Using PBEsol as implemented in GPAW, the band gaps of 17 crystals of space group P2_1/c were calculated. The results are shown below. The crystal structures had been relaxed with r2SCAN before these calculations. Unlike the other columns, the mean atomic mass comes from the formula alone and not from the calculations.

```
crystal   band gap (eV)  mean atomic mass (u)
SrSnS2              1.2                  67.6
Ba2Bi2O5            1.9                  85.8
ZrO2                3.4                  41.1
LiBO2               5.7                  12.4
NaCO2               3.3                  16.7
HfSe2               0.5                 112.1
NaTeHO4             2.4                  30.8
TiSe2               0.0                  68.6
HgP4                0.6                  64.9
BaPbS2              1.5                 102.2
Pt5Se4              0.0                 143.5
RhBi2               0.0                 173.6
WO2                 0.0                  71.9
TaNO                1.9                  70.3
NaHSO4              5.9                  17.2
BaSnS2              1.6                  80.0
NaBO2               4.6                  16.4
```

- As a rule, though with some exceptions, the crystals with the larger band gaps have the lower mean atomic masses.
- For BaPbS2 (band gap 1.5 eV, mean atomic mass 102.2 u) and TiSe2 (band gap 0.0 eV, mean atomic mass 68.6 u), the tendency fails: the larger band gap belongs to BaPbS2, yet its mean atomic mass is higher.
- For the 4 crystals in the table that contain sodium, the mean band gap comes to 4.0 eV. The remaining crystals have a mean of 1.4 eV.